Crystals of space group I-4m2: calculated volume per atom, elastic constant C11 and transverse speed of sound

For 16 crystals of space group I-4m2, the volume per atom, elastic constant C11 and transverse speed of sound were calculated with MACE-MPA-0 using MACE 0.3.16, and the results are given below.

```
crystal,volume per atom (Å³),C11 (GPa),transverse speed of sound (km/s)
Hg3Te2S,33.6,64,1.41
In5Sb2As3,32.2,78,1.86
AlIn2SbAs2,29.3,87,2.13
In5As4P,29.1,92,2.07
In2CuSbSe2,28.9,76,1.79
In5As2P3,27.8,103,2.28
Al5SbAs2P2,23.3,136,3.31
Zn4HgS5,21.5,110,2.37
KFeNiAs2,19.9,80,1.99
Cu2PtRh,13.5,210,2.17
ScTaO4,13.5,337,3.06
Ta2Mo2CN,12.7,462,2.42
ZrHfSiSnO8,12.5,312,3.15
ZrNbGe2O8,11.9,327,3.76
Si4SnC5,11.6,405,5.42
TaNbGa2O8,11.4,412,3.33
```

Crystals with a larger volume per atom mostly have a lower elastic constant C11, though not without exception. In5As2P3 has a larger volume per atom than KFeNiAs2 (27.8 Å³ against 19.9 Å³), yet its elastic constant C11 is higher: 103 GPa against 80 GPa. The 3 crystals that contain tantalum have a mean elastic constant C11 of 404 GPa, the others a mean of 160 GPa. Of all entries, Ta2Mo2CN has the highest elastic constant C11, 462 GPa, and Hg3Te2S the lowest, 64 GPa.